This page lists the formation energy and density of states near the Fermi level of 9 crystals of space group I4/mmm that contain silicon. I calculated all values with r2SCAN in VASP 6.6.1.

```
crystal,formation energy (eV/atom),DOS within 0.2 eV of the Fermi level (states/eV per atom)
LuNi2Si2,-0.852,0.577
LuMn2Si2,-0.609,0.535
HfNi2Si2,-0.780,0.482
GdRu2Si2,-0.932,0.463
ZrCo2Si2,-0.769,0.440
VSi2,-0.384,0.381
SrLi2Si2,-0.363,0.345
Ta2MoSi6,-0.392,0.211
CoNi2Si6,-0.412,0.140
```

Density of states near the Fermi level ranges from 0.140 states/eV per atom for CoNi2Si6 up to 0.577 states/eV per atom for LuNi2Si2. Sorting by formation energy puts the crystals roughly, but not exactly, in order of falling density of states near the Fermi level. One exception is LuMn2Si2: its formation energy is higher than that of GdRu2Si2 (-0.609 eV/atom against -0.932 eV/atom), yet its density of states near the Fermi level is higher (0.535 states/eV per atom against 0.463 states/eV per atom).